Calculations with PBEsol in VASP were carried out for 11 crystals of space group I-4. The resulting band gaps are summarized in the table. Prior to these calculations, the structures were relaxed with PBE. Unlike the other quantities, the mean atomic mass was not calculated but derived from the formula.

```
crystal     mean atomic mass (u)  band gap (eV)
Si5GeC4                       26           0.80
Al4AsP3O16                    22           4.74
Si5Ge2C                       37           0.16
BaFeSnTe4                    117           0.00
Mg2SiSnN4                     31           1.95
InCuGeS4                      54           1.05
GaCuBTe4                      93           0.00
SiSnS4                        46           2.18
BaCuSnTe4                    119           0.00
ScPO4                         23           5.11
ZrHfSi2O8                     38           4.25
```

In most cases, the mean atomic mass is lower where the band gap is larger. An exception to this tendency is provided by SiSnS4 and Si5GeC4: SiSnS4 has the larger band gap of the two (2.18 eV against 0.80 eV), yet its mean atomic mass (46 u) is higher than that of Si5GeC4 (26 u). The 3 crystals that contain oxygen have a mean band gap of 4.70 eV, compared with 0.77 eV for the remaining crystals.